**Computed minimum direct gaps of crystals of space group I-42d that contain nitrogen**

For 12 crystals of space group I-42d that contain nitrogen, the minimum direct gaps given here were computed at the r2SCAN level using VASP 6.6.1. All calculations start from structures relaxed with PBEsol. The mean atomic mass requires no calculation beyond the chemical formula of each crystal.

```
crystal  minimum direct gap (eV)  mean atomic mass (u)
GaInN2                       0.8                 53.14
InAlN2                       1.9                 42.45
ScInN2                       2.8                 46.95
Ge2SiN4                      3.0                 32.77
YGaN2                        3.1                 46.66
CdCN2                        3.2                 38.11
GaAlN2                       3.4                 31.18
CaCN2                        4.0                 20.03
MgSiN2                       4.3                 20.10
ZnCN2                        4.3                 26.35
MgCN2                        4.9                 16.08
NaPN2                        5.5                 20.49
```

The minimum direct gap is largest for NaPN2 and smallest for GaInN2, with values of 5.5 eV and 0.8 eV respectively. The mean atomic masses and minimum direct gaps broadly run against each other: where the mean atomic mass is higher, the minimum direct gap is mostly smaller. A case that does not fit is the comparison of NaPN2 (mean atomic mass 20.49 u, minimum direct gap 5.5 eV) with CaCN2 (mean atomic mass 20.03 u, minimum direct gap 4.0 eV), where the higher mean atomic mass is accompanied by a larger minimum direct gap.